# Results for oxygen interstitials: maximum shift of a host atom and defect formation energy

For 11 oxygen interstitials, the table shows the maximum shift of a host atom and defect formation energy. These were obtained from PBEsol calculations in VASP.

```
crystal	crystal structure	defect	max. shift of a host atom (Å)	defect formation energy (eV)
Sc2InN3	Immm	O interstitial, +2.4% biaxial strain in the (001) plane, cell of 31 atoms	0.564	0.129
Ir	fcc	O interstitial, cell of 28 atoms	0.237	3.137
Pd	fcc	O interstitial, cell of 28 atoms	0.116	1.483
FeNi	R-3m	O interstitial, cell of 33 atoms	0.130	-0.282
Tl3IBr2	P-6m2	O interstitial, cell of 25 atoms	0.909	0.317
TiAl8Cu2Rh	P422	O interstitial, cell of 25 atoms	0.155	-4.046
GaBi	zinc blende	O interstitial, cell of 33 atoms	0.668	-1.169
NiO	R-3m	O interstitial, cell of 29 atoms	0.704	1.534
WC	WC type	O interstitial, cell of 37 atoms	0.623	3.299
SiO2	rutile	O interstitial, cell of 25 atoms	0.583	5.293
Al2Ru	Fddd	O interstitial, cell of 25 atoms	0.317	-0.515
```

At the top of the range in maximum shift of a host atom stands the O interstitial in Tl3IBr2, with 0.909 Å. At the bottom stands the O interstitial in Pd, with 0.116 Å. Knowing the defect formation energy of a crystal here says little about its maximum shift of a host atom. The defects are neutral. Their energies are for atoms exchanged with the pure elements.